Calculated with LDA in CP2K, the lattice parameter b and lattice parameter a of 9 crystals of space group C222 that contain oxygen are collected in the table below.

| crystal | b (Å) | a (Å) |
|---|---|---|
| Ti2GeO6 | 9.5448 | 5.590 |
| Ge2SnO6 | 9.5928 | 5.384 |
| TiGe2O6 | 9.5976 | 5.316 |
| Si2SnO6 | 9.3526 | 5.157 |
| ZrSi2O6 | 9.8316 | 5.134 |
| TiSi2O6 | 9.3281 | 5.096 |
| Si2GeO6 | 8.8917 | 5.074 |
| Si2CO6 | 8.0641 | 4.823 |
| GeC2O6 | 8.0830 | 4.427 |

Where lattice parameter a is larger, lattice parameter b is usually larger too. Compare Ti2GeO6 with ZrSi2O6. The lattice parameter a of Ti2GeO6 is larger (5.590 Å against 5.134 Å), yet its lattice parameter b (9.5448 Å) is smaller than that of ZrSi2O6 (9.8316 Å).

Averaged over the 3 crystals that contain titanium, the lattice parameter a is 5.334 Å, against 5.000 Å for the rest. At the top of the lattice parameter a range sits Ti2GeO6 with 5.590 Å. At the bottom is GeC2O6 with 4.427 Å.